## Table of bulk modulus, Young's modulus, mean nearest-neighbour distance and maximum zone-centre phonon frequency without LO shift for crystals of space group Pmmm

This table holds 10 crystals of space group Pmmm. For each one it gives the bulk modulus, Young's modulus, mean nearest-neighbour distance and maximum zone-centre phonon frequency without LO shift, as calculated with MACE-MPA-0 in MACE.

| crystal | bulk modulus (GPa) | Young's modulus (GPa) | mean nearest-neighbour distance (Å) | max. phonon at Γ, no LO shift (cm⁻¹) |
|---|---|---|---|---|
| Co3Cu2Ru | 196 | 204.45 | 2.4560 | 242.0 |
| Co3Cu | 181 | 229.47 | 2.4716 | 242.3 |
| Al7Pt | 103 | 76.10 | 2.7579 | 321.0 |
| Co2PdRuSi8 | 163 | 100.30 | 2.3405 | 360.4 |
| Mg2Co3Ni3C2 | 153 | 180.83 | 2.0432 | 528.8 |
| NbMoB4 | 268 | 419.22 | 1.9976 | 757.5 |
| NbAlB4 | 282 | 352.83 | 1.9574 | 802.5 |
| TaAlB4 | 278 | 369.66 | 1.9566 | 815.0 |
| VAlB4 | 295 | 386.89 | 1.9242 | 862.5 |
| VMoB4 | 330 | 556.60 | 1.9312 | 906.0 |

Al7Pt has the largest mean nearest-neighbour distance in the table, 2.7579 Å. VAlB4 has the smallest, 1.9242 Å. The table shows a trend. When the maximum zone-centre phonon frequency without LO shift is higher, the mean nearest-neighbour distance is mostly smaller. Among the departures from this tendency is Al7Pt. Its maximum zone-centre phonon frequency without LO shift of 321.0 cm⁻¹ exceeds the 242.0 cm⁻¹ of Co3Cu2Ru, whereas its mean nearest-neighbour distance (2.7579 Å) is larger than the 2.4560 Å found for Co3Cu2Ru.